Maximum zone-centre phonon frequency without LO shift, minimum optical phonon frequency and volume per atom computed for a set of crystals of space group P-3m1

The maximum zone-centre phonon frequency without LO shift, minimum optical phonon frequency and volume per atom of 10 crystals of space group P-3m1 were computed at the EAM level with LAMMPS. The table below collects the results.

```
crystal,"max. phonon at Γ, no LO shift (cm⁻¹)",min. optical phonon at Γ (cm⁻¹),volume per atom (Å³)
Ta3Cu2,234.61,-43.5,16.2
TaAl,219.27,-37.2,17.7
Ag5Pt,177.78,32.6,16.4
Cu5Pt,271.55,41.3,12.2
Fe5Ni,270.23,50.7,11.7
Al3Ag2,258.04,52.8,19.3
Cu9Au2Pt,242.69,56.4,12.6
Co2Pd,267.64,92.1,12.6
Co2NiW3,245.17,106.8,14.2
TaMo2,233.91,124.5,16.3
```

A larger volume per atom generally went together with a lower maximum zone-centre phonon frequency without LO shift. Against this tendency, the maximum zone-centre phonon frequency without LO shift of Al3Ag2 (258.04 cm⁻¹) was higher than that of Ta3Cu2 (234.61 cm⁻¹), even though its volume per atom was larger (19.3 Å³ against 16.2 Å³).

For the phonon frequencies below, imaginary modes were recorded with a negative sign. The presence of such a mode showed that the structure did not correspond to a stable form.